### Table: volume per atom and density of crystals of space group P-62m

We calculated volume per atom and density for 13 crystals of space group P-62m. The method was LDA and the program was CP2K. The results are collected in the table below. Keep in mind that the mean atomic mass is fixed by the formula. It is not an outcome of the calculations.

```
crystal	volume per atom (Å³)	density (g/cm³)	mean atomic mass (u)
GaAg2	15.91	9.93	95.15
YGaTl	22.18	9.06	121.00
YGaSn	21.79	7.05	92.45
TiCrP	12.08	5.99	43.61
Ti6Si2Ge	15.09	5.09	46.22
InB5N6	9.78	3.58	21.08
ScBN2	10.12	3.44	20.95
B6SbN5	10.51	3.38	21.39
AlGa2B3P3N3	14.45	3.20	27.82
GaB5N6	9.43	3.05	17.32
Al2GaB3P3N3	14.26	2.83	24.25
AlB5N6	9.27	2.46	13.76
B6PN5	9.80	2.34	13.82
```

For the volume per atom, the two ends of the range are YGaTl and AlB5N6. YGaTl sits at the top with 22.18 Å³, and AlB5N6 sits at the bottom with 9.27 Å³. For most crystals here, the volume per atom and the mean atomic mass change in the same direction. A larger volume per atom usually comes with a higher mean atomic mass.

The tendency does not hold everywhere. Take YGaSn and GaAg2. The volume per atom of YGaSn is 21.79 Å³ and that of GaAg2 is 15.91 Å³, so YGaSn has the larger volume per atom. Even so, the mean atomic mass of YGaSn is lower than that of GaAg2, 92.45 u compared with 95.15 u. Consider the series AlB5N6 9.27 Å³, GaB5N6 9.43 Å³, InB5N6 9.78 Å³. Only one element changes, moving down a group, and the volume per atom increases every time.